### Summary of mean nearest-neighbour distance and density of states near the Fermi level in films with (0001) faces

For 18 films with (0001) faces, mean nearest-neighbour distance and density of states near the Fermi level were calculated with PBE in GPAW 26.7.0 and are tabulated below.

| crystal | crystal structure | film | mean nearest-neighbour distance (Å) | DOS within 0.2 eV of the Fermi level (states/eV per atom) |
|---|---|---|---|---|
| Al2Cu(0001) | CdI2 type | 18.7 Å | 2.6056 | 0.4 |
| Pb(0001) | – | 12 Å, Pb at the surface | 3.4388 | 0.5 |
| TaNb3Mn2(0001) | – | 11 Å, Ta at the surface | 2.6371 | 1.0 |
| CuAu2(0001) | P-3m1 | 13.4 Å | 2.6905 | 0.3 |
| GaRu3(0001) | P6_3/mmc | 6.5 Å | 2.6265 | 1.2 |
| TiC(0001) | P6_3/mmc | 17.2 Å | 2.0825 | 0.1 |
| RuMo(0001) | – | 9 Å, Mo at the surface | 2.6410 | 0.9 |
| Zn(0001) | hcp | 14.8 Å | 2.6563 | 0.2 |
| LiAg2(0001) | P-3m1 | 13.6 Å | 2.7561 | 0.3 |
| Lu(0001) | hcp | 16.4 Å | 3.3843 | 2.2 |
| Pd2Rh(0001) | CdI2 type | 13.5 Å | 2.7345 | 2.1 |
| Ti2O3(0001) | R-3c | 4.7 Å | 1.8844 | 0.7 |
| Ag(0001) | P6_3/mmc | 7.3 Å | 2.9167 | 0.3 |
| FeCo2(0001) | P-3m1 | 6.2 Å | 2.4907 | 1.1 |
| CuAg2(0001) | – | 14 Å, Cu at the surface | 2.7626 | 0.3 |
| Li(0001) | hcp | 10.2 Å | 2.9667 | 0.5 |
| Ti(0001) | hcp | 6.9 Å | 2.8064 | 2.2 |
| Mg3Au(0001) | – | 13 Å, Mg at the surface | 2.7723 | 0.3 |

Of all entries, Pb(0001) has the largest mean nearest-neighbour distance, at 3.4388 Å, and Ti2O3(0001) the smallest, at 1.8844 Å. Across these crystals, the density of states near the Fermi level says little about the mean nearest-neighbour distance.